I calculated the density, volume per atom and degree of spin polarisation near the Fermi level of 13 crystals of space group Pmm2 that contain platinum with PBEsol, using VASP 6.6.1, and collect the results in the table below.

```
crystal      density (g/cm³)  volume per atom (Å³)  degree of spin polarisation (%)
CoNi6Pt               11.365                11.071                            75.00
Mn2FeNi4Pt            10.797                11.449                            20.87
FeCoNiPt              12.809                11.945                            59.90
Fe4Ni2PdPt            11.008                12.111                            47.72
Fe2NiPt               12.498                12.140                            49.02
Fe2Ni3PdPt2           13.016                12.508                            56.14
Fe2Ni3Pt3             14.363                12.617                            54.36
Mn2Co3Pt3             14.337                12.624                            17.15
Fe2CoPt2Ru3           13.916                12.887                             2.90
Fe2CoPt2Ir3           17.789                13.272                             6.57
NiPd2Pt               14.084                13.753                            43.81
Mn2FePd4Pt            11.599                14.075                            27.39
MnCoPdPt5             17.509                14.175                             2.95
```

Crystals with a higher degree of spin polarisation near the Fermi level tend to have a smaller volume per atom, although the trend is not strict. I find a departure from this tendency in Fe2Ni3Pt3 and Mn2FeNi4Pt. The degree of spin polarisation near the Fermi level is 54.36 % for Fe2Ni3Pt3 and 20.87 % for Mn2FeNi4Pt, so it is higher for Fe2Ni3Pt3, yet the volume per atom of Fe2Ni3Pt3, 12.617 Å³, is larger than the 11.449 Å³ of Mn2FeNi4Pt. The degree of spin polarisation near the Fermi level ranges from 2.90 % for Fe2CoPt2Ru3 to 75.00 % for CoNi6Pt.

These calculations leave open whether each crystal can be made. Some of the structures exist only on paper.